The table below lists 9 crystals of space group Pnnm with their Poisson's ratio and entropy at 298 K, all calculated with PET-OMAD-S in UPET.

```
crystal  Poisson's ratio  entropy at 298 K (J/(K·mol of atoms))
RuAs2              0.226                                  28.17
CdCl2              0.323                                  40.44
FeS2               0.192                                  17.62
FeTe2              0.235                                  32.52
CaI2               0.320                                  51.80
OsAs2              0.227                                  29.55
FeP2               0.199                                  17.80
OsS2               0.220                                  21.53
FeSe2              0.211                                  26.69
```

There is a tendency for a higher entropy at 298 K to come with a higher Poisson's ratio, with some exceptions. One exception is CaI2 compared with CdCl2: CaI2 has the higher entropy at 298 K of the two (51.80 J/(K·mol of atoms) against 40.44 J/(K·mol of atoms)), yet its Poisson's ratio is lower (0.320 against 0.323).